Calculated change in volume per atom and distance to the site's neighbours for point defects in crystals that contain germanium

Calculations with r2SCAN in the unnamed plane-wave code were carried out for 12 point defects in crystals that contain germanium, and the resulting change in volume per atom and distance to the site's neighbours are collected in the table.

```
crystal     crystal structure                                                               defect  change in volume (%)  mean distance to neighbours (Å)
Co2SiGe                  P2_1                                                             12.5% Sb                  2.91                           2.6815
SiGeSnN4                   Pm                                           Bi-doped, cell of 28 atoms                  0.50                           2.1365
ZnCu2GeTe4                I-4                      25% Co, +0.8% biaxial strain in the (001) plane                  0.45                           2.5596
CaNiGe                 P4/nmm                                           In-doped, cell of 24 atoms                  2.62                           2.6454
Si11Ge3                    Cm                                           Bi-doped, cell of 28 atoms                  2.12                           2.6731
SiGeO4                   Cmmm  Al-doped, −1.5% biaxial strain in the (001) plane, cell of 48 atoms                  0.54                           1.8659
Si7Ge                      Cm                                                             3.57% Al                  0.85                           2.4357
K2GeSnSb2                P3m1                                           Bi-doped, cell of 48 atoms                  0.87                           2.9479
Ge15Sn                   P3m1                                           Al-doped, cell of 48 atoms                 -0.08                           2.4740
MgGeP2                  I-42d                                                             12.5% Pb                  2.31                           2.5835
Ge                    diamond                                                              6.25% P                  0.23                           2.4579
NiPdGe                 P4/nmm                                                               25% Fe                  1.40                           2.6185
```

Of all entries, Bi-doped K2GeSnSb2 has the largest distance to the site's neighbours, at 2.9479 Å, while Al-doped SiGeO4 has the smallest distance to the site's neighbours, at 1.8659 Å. On the whole, distance to the site's neighbours increases along with change in volume per atom: where the change in volume per atom is larger, the distance to the site's neighbours is usually larger too. Exceptions exist, such as Al-doped SiGeO4 compared with Al-doped Ge15Sn. The change in volume per atom of Al-doped SiGeO4 (0.54 %) is larger than that of Al-doped Ge15Sn (-0.08 %), but its distance to the site's neighbours (1.8659 Å) is smaller than 2.4740 Å. Averaged over the 5 crystals that contain silicon, the distance to the site's neighbours comes to 2.3585 Å, while the other crystals give a mean of 2.6124 Å.